## Computed effective electron mass, band gap and effective hole mass for crystals of 5 elements

We calculated the effective electron mass, band gap and effective hole mass of 8 crystals of 5 elements with PBE, using CP2K. The results are given in the table. Before these calculations, the structures were relaxed with LDA. The mean atomic mass needs no calculation. It follows from the formula.

```
crystal       structure  electron mass (mₑ)  mean atomic mass (u)  band gap (eV)  hole mass (mₑ)
HfSiGeSnO8        I-4m2                0.35                    44           2.55            2.21
LaScAlBiO6           R3                0.47                    52           2.85            3.62
Li2SnBiAsS6          P3                0.40                    55           0.41            1.11
SrTiSnPbO6          I-4                0.63                    56           2.75            1.23
LuY2ScTa4O16         C2                1.47                    57           3.90            2.02
Sr2ZrHfS5O           Cm                0.35                    62           0.62            0.39
Zr3HfTe2S2O4         P1                0.91                    70           1.50            0.62
ZrHf3Te2S2O4         P1                0.73                    84           1.74            0.65
```

Crystals with a larger effective hole mass mostly have a lower mean atomic mass. For LuY2ScTa4O16 and Li2SnBiAsS6 the order is not as expected. LuY2ScTa4O16 has a larger effective hole mass (2.02 mₑ against 1.11 mₑ) and a higher mean atomic mass (57 u against 55 u). ZrHf3Te2S2O4 and Sr2ZrHfS5O are also an exception. ZrHf3Te2S2O4 has the larger effective hole mass (0.65 mₑ against 0.39 mₑ), yet its mean atomic mass is higher (84 u against 62 u). Averaged over the 4 crystals that contain sulfur, the effective hole mass is 0.69 mₑ. The other crystals average 2.27 mₑ. LaScAlBiO6 has the largest effective hole mass, at 3.62 mₑ, and Sr2ZrHfS5O the smallest, at 0.39 mₑ.

Band gaps calculated with PBE are usually smaller than measured ones.